Calculations with r2SCAN+D3(BJ) in VASP 6.6.1 supplied the minimum direct gap and ionisation energy of the 9 films that contain indium shown in the table. Before these calculations, the structures had been relaxed using PBEsol.

<table>
<tr><th>crystal</th><th>crystal structure</th><th>film</th><th>minimum direct gap (eV)</th><th>ionisation energy (eV)</th></tr>
<tr><td>AlGa2InO6(100)</td><td>–</td><td>12 Å, In at the surface</td><td>2.97</td><td>6.86</td></tr>
<tr><td>GaInAs2(010)</td><td>Cm</td><td>4.1 Å</td><td>2.06</td><td>5.36</td></tr>
<tr><td>Al2InAsP2(100)</td><td>Imm2</td><td>8.0 Å</td><td>1.90</td><td>5.70</td></tr>
<tr><td>In3As2N(11-20)</td><td>P3m1</td><td>4.0 Å</td><td>1.81</td><td>5.50</td></tr>
<tr><td>In3SbP2(100)</td><td>Imm2</td><td>8.6 Å</td><td>1.51</td><td>5.20</td></tr>
<tr><td>InSb(11-20)</td><td>wurtzite</td><td>9.2 Å</td><td>1.41</td><td>4.98</td></tr>
<tr><td>InAs(110)</td><td>zinc blende</td><td>12.9 Å</td><td>0.91</td><td>5.10</td></tr>
<tr><td>InN(110)</td><td>zinc blende</td><td>5.3 Å</td><td>0.90</td><td>5.32</td></tr>
<tr><td>InCuO2(11-20)</td><td>P6_3/mmc</td><td>8.3 Å</td><td>0.50</td><td>4.56</td></tr>
</table>

Where the minimum direct gap is larger, the ionisation energy is usually higher too. One departure from the trend concerns InSb(11-20) and InN(110). The minimum direct gap is 1.41 eV for InSb(11-20) and 0.90 eV for InN(110), while the ionisation energy is 4.98 eV and 5.32 eV respectively, so the ionisation energy of InSb(11-20) is lower. The minimum direct gap is largest for AlGa2InO6(100), with 2.97 eV, and smallest for InCuO2(11-20), with 0.50 eV.